# Crystals that contain bismuth: mean nearest-neighbour distance, formation energy and band gap

For 14 crystals that contain bismuth, mean nearest-neighbour distance, formation energy and band gap were calculated with r2SCAN+D3(BJ) in VASP and are tabulated below. Mean atomic masses are taken from the formulas rather than computed.

| crystal | structure | mean nearest-neighbour distance (Å) | mean atomic mass (u) | formation energy (eV/atom) | band gap (eV) |
|---|---|---|---|---|---|
| BiTeI | P3m1 | 3.119 | 154.5 | -0.531 | 1.5 |
| Bi8TeSe3 | P3m1 | 3.016 | 169.7 | -0.158 | 0.0 |
| Bi4Te3Se3 | R3m | 3.012 | 145.6 | -0.364 | 0.5 |
| Bi8Se3S | P3m1 | 2.985 | 161.7 | -0.184 | 0.0 |
| BiSb3Te4Se2 | Pm | 2.974 | 124.3 | -0.234 | 0.3 |
| Mg2CdBi2 | P-3m1 | 2.970 | 115.8 | -0.120 | 0.0 |
| Bi4Te3Se3 | C2/m | 2.955 | 145.6 | -0.342 | 0.6 |
| Bi2Sb2Te5S | Cm | 2.947 | 133.2 | -0.226 | 0.4 |
| Bi4Te3O3 | R3m | 2.688 | 126.7 | -0.555 | 0.6 |
| Bi2TeS2 | I4_1md | 2.678 | 121.9 | -0.164 | 1.4 |
| Bi2S3 | Pnnm | 2.623 | 102.8 | -0.405 | 0.9 |
| Bi3SbS6 | Cm | 2.575 | 94.1 | -0.391 | 1.1 |
| BiSb3S8 | Cm | 2.354 | 69.2 | -0.348 | 1.3 |
| VBiC2 | P6_3mc | 2.017 | 71.0 | 0.831 | 0.2 |

A larger mean nearest-neighbour distance tends to go with a higher mean atomic mass. The trend does not hold for Mg2CdBi2 and Bi4Te3O3: with a larger mean nearest-neighbour distance (2.970 Å against 2.688 Å), Mg2CdBi2 has a lower mean atomic mass (115.8 u against 126.7 u).

The mean nearest-neighbour distance is largest for BiTeI, at 3.119 Å, and smallest for VBiC2, at 2.017 Å. Similar mean nearest-neighbour distance (3.016 Å for Bi8TeSe3, 2.974 Å for BiSb3Te4Se2) does not imply similar mean atomic mass here: 169.7 u against 124.3 u.